We report the band gaps of 7 crystals that contain boron, calculated at the HSE06@PBE level with GPAW. Prior to these calculations, the geometries were relaxed using PBE. Mean atomic masses follow directly from the chemical formulae and were not computed.

\begin{tabular}{lrrr}
\hline
crystal & structure & band gap (eV) & mean atomic mass (u) \\
\hline
Al4GaBAs6 & Cm & 0.878 & 53.2 \\
B2SbP & P3m1 & 0.961 & 43.6 \\
B2PN & Ima2 & 1.181 & 16.7 \\
B5P3N2 & Imm2 & 1.413 & 17.5 \\
AuBS2 & I-42d & 2.365 & 68.0 \\
B3P2N & Cmc2\_1 & 2.586 & 18.1 \\
K2ZrB2O6 & R-3m & 5.619 & 26.1 \\
\hline
\end{tabular}

Within this table, mean atomic mass gives little indication of band gap. The largest band gap in the table belongs to K2ZrB2O6 (5.619 eV), the smallest to Al4GaBAs6 (0.878 eV). On average, band gap is 1.535 eV for the 4 crystals that contain phosphorus and 2.954 eV for the rest.